For 8 crystals that contain silicon, we calculated the mean nearest-neighbour distance and formation energy with r2SCAN, using GPAW. The results are collected in the table. You do not need a calculation for the mean atomic mass: it is determined by the formula alone.

```
crystal,structure,mean nearest-neighbour distance (Å),formation energy (eV/atom),mean atomic mass (u)
LaZn3Si2,P6/mmm,2.6770,-0.17,65.20
TaSiGe,P3_212,2.6148,-0.31,93.89
SiC,P6_3mc,1.8881,-0.32,20.05
VW2MoSi8,P2/m,2.5705,-0.37,61.60
TiVSi2,Immm,2.5307,-0.42,38.74
Pd6SiGe2,P-6,2.4826,-0.57,90.21
LaRu3Si2,P6/mmm,2.5652,-0.67,83.05
SnSiO4,F-43m,1.6635,-2.11,35.13
```

The mean nearest-neighbour distance ranges from 1.6635 Å for SnSiO4 to 2.6770 Å for LaZn3Si2. On the whole, the formation energy rises with the mean nearest-neighbour distance: where the mean nearest-neighbour distance is larger, the formation energy is mostly higher too. Not every pair fits. Take LaRu3Si2 (mean nearest-neighbour distance 2.5652 Å, formation energy −0.67 eV/atom) and SiC (mean nearest-neighbour distance 1.8881 Å, formation energy −0.32 eV/atom): LaRu3Si2 has the larger mean nearest-neighbour distance, yet its formation energy is lower.